# Results for crystals with the cubic perovskite structure: effective electron mass and band gap

Using GPAW with LDA, we obtained the effective electron mass and band gap of 6 crystals with the cubic perovskite structure, listed in the table below. Structures used here come from earlier relaxations with r2SCAN.

| crystal | electron mass (mₑ) | band gap (eV) |
|---|---|---|
| BaTiO3 | 0.6 | 1.70 |
| SrSnO3 | 0.2 | 1.24 |
| RbCdBr3 | 0.1 | 0.51 |
| CsCdBr3 | 0.1 | 0.48 |
| CsCdF3 | 0.4 | 3.00 |
| LaAlO3 | 0.5 | 3.43 |

Crystals with a larger band gap mostly have a larger effective electron mass as well. An exception appears between CsCdF3 (band gap 3.00 eV, effective electron mass 0.4 mₑ) and BaTiO3 (band gap 1.70 eV, effective electron mass 0.6 mₑ). The band gap is larger for CsCdF3, but its effective electron mass is smaller. The mean effective electron mass is 0.2 mₑ for the 3 crystals that contain cadmium and 0.4 mₑ for the remaining ones.